Computed ionisation energy and electron affinity for films that contain tin

We calculated the ionisation energy and electron affinity of 8 films that contain tin using HSE06 as implemented in VASP, and the results are collected in the following table. All calculations were carried out on structures that had been relaxed beforehand using PBEsol.

```
crystal         crystal structure             film  ionisation energy (eV)  electron affinity (eV)
HfSnS3(010)                  Pnma            3.7 Å                    6.75                     3.8
Cu2SnS3(010)                   Cc            5.7 Å                    5.58                     4.8
Si2Ge3Sn(100)               I-4m2  4.1 Å, H-capped                    5.11                     2.9
SnPbSeS(11-20)                R3m           12.6 Å                    4.97                     3.3
Sn2SeS(11-20)                R-3m            8.3 Å                    4.84                     3.6
SnSe(001)               rock salt           11.9 Å                    4.18                     3.5
NaSnN(11-20)               P6_3mc            8.3 Å                    3.84                     2.7
Ba2Sn(010)                   Pnma            5.5 Å                    2.03                     1.9
```

The largest electron affinity in the table is found for Cu2SnS3(010), at 4.8 eV, and the smallest for Ba2Sn(010), at 1.9 eV. A higher ionisation energy is mostly found in crystals whose electron affinity is also larger. For Sn2SeS(11-20) and Si2Ge3Sn(100) the tendency does not hold. With 3.6 eV, the electron affinity of Sn2SeS(11-20) is larger than the 2.9 eV of Si2Ge3Sn(100), yet its ionisation energy, 4.84 eV, is lower than 5.11 eV. A mean electron affinity of 3.9 eV is found for the 4 crystals that contain sulfur, against 2.8 eV for the remaining crystals.